The table below lists the formation energies of 9 crystals of space group Cm, as calculated with PBE in VASP. The mean atomic mass is not a calculated result. It follows directly from the chemical formula.

```
crystal,formation energy (eV/atom),mean atomic mass (u)
Al3In3Bi2SbAs3,-0.10,99.2
Hf5PCN3,-1.35,97.7
Si2Ge4Sn3C,0.28,71.5
Nb3CoNi7,-0.27,68.0
BaZr2PbO6,-2.89,62.3
MnFe5Co,0.03,56.2
CoNi2PtSi8,-0.41,49.7
Si4Ge2SnC,0.27,48.5
InB5P6,-0.13,29.6
```

The highest formation energy in this set belongs to Si2Ge4Sn3C (0.28 eV/atom), and the lowest formation energy belongs to BaZr2PbO6 (−2.89 eV/atom). Within this set of crystals, the mean atomic mass does not depend on the formation energy in any evident manner. It should be kept in mind that these results do not show whether the crystals can all be made, as some are purely theoretical.